Below are effective hole mass and band gap of 6 crystals that contain yttrium, calculated with PBE using CP2K 2026.2. The crystal structures used here were relaxed with PBEsol first.

| crystal | hole mass (mₑ) | band gap (eV) |
|---|---|---|
| YTaO4 (P-4m2) | 1.34 | 2.396 |
| YSc2Ga4InN8 (I-4m2) | 1.45 | 1.516 |
| Y6ScInN8 (P2/m) | 0.44 | 0.465 |
| YGaN2 (P-3m1) | 0.44 | 0.344 |
| KNaY4Cu2S8 (Amm2) | 0.68 | 0.831 |
| YInN2 (P-3m1) | 0.44 | 0.803 |

The largest band gap belongs to YTaO4 (2.396 eV) and the smallest to YGaN2 (0.344 eV). Crystals with a larger band gap mostly have a larger effective hole mass too. An exception: YTaO4 has a larger band gap than YSc2Ga4InN8 (2.396 eV, 1.516 eV), and still its effective hole mass is smaller (1.34 mₑ, 1.45 mₑ).